**Transverse speed of sound, elastic constant C12 and density of crystals that contain selenium**

Values for transverse speed of sound, elastic constant C12 and density of 12 crystals that contain selenium come from PET-MAD-S 1.6 calculations run in UPET.

```
crystal              transverse speed of sound (km/s)  C12 (GPa)  density (g/cm³)
Ca3GeSe4 (Pm-3m)                                2.844         18              4.1
CaSe (rock salt)                                3.045         20              3.8
Sr2HfSe4 (I4/mmm)                               2.173         21              5.4
AlGaHgSe4 (I-4)                                 1.952         23              5.6
MgHg4Te3Se2 (I-4m2)                             1.364         25              7.0
Mg2Zn2HgSe5 (I-4m2)                             2.017         26              5.1
MgCd4Se5 (I-4m2)                                1.780         28              5.1
InSe (rock salt)                                1.853         35              6.4
Nb3Se4 (P6_3/m)                                 2.752         35              6.4
Hg3PtTeSe3 (P4/mmm)                             1.410         40             10.3
TlAgSe2 (I-42d)                                 1.289         43              6.7
MgCd7Se2S6 (P3m1)                               1.822         50              4.7
```

The highest density belongs to Hg3PtTeSe3 (10.3 g/cm³) and the lowest to CaSe (3.8 g/cm³). The density and the transverse speed of sound tend to move in opposite directions: higher density, lower transverse speed of sound. Compare Nb3Se4 and MgCd7Se2S6: the density of Nb3Se4 is higher (6.4 g/cm³ against 4.7 g/cm³), while its transverse speed of sound is higher (2.752 km/s against 1.822 km/s). Averaged over the 4 crystals that contain mercury, the density is 7.0 g/cm³, against 5.3 g/cm³ for the rest.